## Calculated surface energy, electron affinity, band gap and ionisation energy of films with (10-10) faces that contain oxygen

The table below gives the surface energy, electron affinity, band gap and ionisation energy of 8 films with (10-10) faces that contain oxygen, which I calculated with PBEsol in VASP.

```
crystal           crystal structure    film  surface energy (J/m²)  electron affinity (eV)  band gap (eV)  ionisation energy (eV)
ScAl2GaO6(10-10)              P-3m1  10.9 Å                  1.265                    3.70          2.399                    6.10
AlGaCu2O4(10-10)              P-3m1  12.6 Å                  0.889                    4.06          0.970                    5.03
ScGaO3(10-10)              P6_3/mmc   5.7 Å                  0.879                    4.40          1.383                    5.78
Al2GaInO6(10-10)              P-3m1  11.0 Å                  1.158                    4.32          1.636                    5.95
Ce2ZrO6(10-10)                P-3m1   6.5 Å                  1.314                    3.72          1.984                    5.71
CdO(10-10)                 wurtzite   6.3 Å                  0.765                    5.33          0.622                    5.95
MgZnO2(10-10)                  R-3m   3.5 Å                  1.600                    4.00          1.459                    5.46
ZnO(10-10)                 wurtzite  11.2 Å                  1.000                    5.00          0.858                    5.85
```

At the top end of band gap is ScAl2GaO6(10-10) with 2.399 eV. At the bottom end is CdO(10-10) with 0.622 eV. As a rule, a larger band gap goes with a smaller electron affinity here, with some exceptions. The tendency does not hold for ScGaO3(10-10) and AlGaCu2O4(10-10). Although ScGaO3(10-10) has the larger band gap, 1.383 eV compared with 0.970 eV, its electron affinity of 4.40 eV is larger than the 4.06 eV of AlGaCu2O4(10-10).